I ran PBEsol calculations in Quantum ESPRESSO on 13 crystals of space group Amm2 to get their minimum direct gaps. The table gives the results. Before these calculations I relaxed the structures with PBE. The mean atomic mass is determined by the formula and is not a computed result.

```
crystal    mean atomic mass (u)  minimum direct gap (eV)
Mg3Cd5Te8                 103.5                    1.046
NbPb2SbO6                  72.5                    1.518
BaSn2PbO6                  67.8                    1.230
ScNbPb2O6                  64.8                    2.807
RbLiTa2O6                  55.0                    2.850
BaSrZr2O6                  50.3                    3.468
RbLaZr2O6                  50.3                    3.479
ScNbSn2O6                  47.1                    2.437
BaTiO3                     46.6                    2.894
MgZn2CdO4                  41.4                    0.650
ScNbGe2O6                  37.9                    2.899
BaCaTi2O6                  36.9                    2.567
SrTiO3                     36.7                    2.489
```

The largest minimum direct gap here belongs to RbLaZr2O6, at 3.479 eV. At the other end is MgZn2CdO4, with 0.650 eV. The mean atomic mass and the minimum direct gap appear unrelated here.